## Density of states near the Fermi level and mean nearest-neighbour distance computed for films with (111) faces

13 films with (111) faces were calculated with PBE in VASP 6.6.1. The table gives their density of states near the Fermi level and mean nearest-neighbour distance.

```
crystal	crystal structure	film	DOS within 0.2 eV of the Fermi level (states/eV per atom)	mean nearest-neighbour distance (Å)
Pt(111)	–	12 Å, Pt at the surface	2.085	2.7942
Rh(111)	fcc	4.4 Å	1.862	2.6494
Ni(111)	fcc	12.2 Å	1.791	2.4710
CoRu(111)	–	8 Å, Ru at the surface	1.672	2.4930
Ru(111)	–	11 Å, Ru at the surface	1.274	2.6153
Mo(111)	bcc	6.3 Å	1.096	2.6214
Au2Ru3(111)	–	11 Å, Au at the surface	0.803	2.6428
Nb2Ni3Ir3(111)	–	9 Å, Ni at the surface	0.782	2.5409
CoSi2(111)	fluorite	9.3 Å	0.673	2.3075
Li3In2Ag3(111)	–	10 Å, Li at the surface	0.585	2.8596
Al(111)	–	12 Å, Al at the surface	0.476	2.8582
Ga2Au(111)	–	7 Å, Ga at the surface	0.411	2.6707
LiZn(111)	–	11 Å, Li at the surface	0.371	2.6166
```

Of all entries, Pt(111) reaches the highest density of states near the Fermi level (2.085 states/eV per atom), while LiZn(111) has the lowest (0.371 states/eV per atom). Sorting by mean nearest-neighbour distance gives no recognizable pattern in density of states near the Fermi level. Similar mean nearest-neighbour distance does not mean similar density of states near the Fermi level: Rh(111) and Au2Ru3(111) have 2.6494 Å and 2.6428 Å, yet 1.862 states/eV per atom and 0.803 states/eV per atom.